Table of ionisation energy, electron affinity and band gap for films that contain oxygen

Here we look at 9 films that contain oxygen. Their ionisation energy, electron affinity and band gap were calculated in SIESTA with PBEsol+U, and the table below shows the results. All calculations start from structures that were relaxed with PBEsol in a previous step.

```
crystal           crystal structure    film  ionisation energy (eV)  electron affinity (eV)  band gap (eV)
TiGe2O6(001)                     C2   5.8 Å                     7.2                   4.749          2.498
Cu2O(111)                     Pn-3m   4.9 Å                     5.6                   4.475          1.088
AlInCu2O4(11-20)              P-3m1   7.7 Å                     4.8                   4.244          0.563
TiSnO4(100)                  Pmn2_1   4.6 Å                     5.9                   4.197          1.659
AlCuO2(100)                  Pna2_1   5.2 Å                     5.1                   3.797          1.320
ScInCu2O4(010)                 C2/m   4.9 Å                     4.5                   3.644          0.857
HfTiO4(100)                  Pmn2_1   7.8 Å                     7.3                   3.125          4.168
MgTi2O5(001)                   Cmcm  15.0 Å                     5.8                   3.060          2.742
Li2MnO2(0001)                 P-3m1  10.5 Å                     2.5                   0.571          1.893
```

Of all the crystals here, HfTiO4(100) has the largest band gap (4.168 eV), while AlInCu2O4(11-20) has the smallest (0.563 eV). If you plot the band gap against the ionisation energy, most points follow a rising trend, so a higher ionisation energy usually means a larger band gap. You can see an exception in Cu2O(111) and Li2MnO2(0001): Cu2O(111) has the higher ionisation energy of the two, 5.6 eV compared with 2.5 eV, and still its band gap (1.088 eV) is smaller than that of Li2MnO2(0001) (1.893 eV). The 4 crystals that contain copper have a mean band gap of 0.957 eV, while the others average 2.592 eV. With ionisation energies of 7.2 eV and 7.3 eV, TiGe2O6(001) and HfTiO4(100) are practically alike in this respect, but their band gaps of 2.498 eV and 4.168 eV are clearly apart.